We report calculated densities for 13 crystals of space group Fm-3m. Calculations used PBEsol+D3(BJ) in VASP 6.6.1. Unlike the other columns, the mean atomic mass follows from the chemical formula rather than from calculation.

```
crystal,density (g/cm³),mean atomic mass (u)
Cs2InAgCl6,4.32,70.1
Li3Au,6.53,54.4
GaSb3,7.82,108.8
Rb3Tl,3.91,115.2
Cs3GaF6,4.88,58.2
Li3Sn,3.65,34.9
In3Cd,8.08,114.2
SnTe3,8.06,125.4
InSb3,8.11,120.0
Na3In,2.88,45.9
Cs2SnBr6,4.94,96.0
Cs3Bi,5.70,151.9
Ta3Os,19.04,183.3
```

In most cases the density is higher where the mean atomic mass is higher. Rb3Tl deviates from this trend: its mean atomic mass (115.2 u) exceeds that of Li3Au (54.4 u), yet its density (3.91 g/cm³) is lower than that of Li3Au (6.53 g/cm³). The lower density of Rb3Tl, despite its heavier atoms, results from the larger volume they occupy: 48.9 Å³ per atom for Rb3Tl against 13.8 Å³ for Li3Au. Since density is mean atomic mass divided by volume per atom, this accounts for the difference. A further deviation occurs for Cs3Bi and In3Cd. With mean atomic mass values of 151.9 u and 114.2 u, Cs3Bi has the higher mean atomic mass, yet its density (5.70 g/cm³) is lower than that of In3Cd (8.08 g/cm³). The volume per atom of Cs3Bi (44.3 Å³) exceeds that of In3Cd (23.5 Å³). Because density is mean atomic mass over volume per atom, this is why Cs3Bi is less dense although its atoms are heavier. The highest density is found for Ta3Os, the lowest density for Na3In.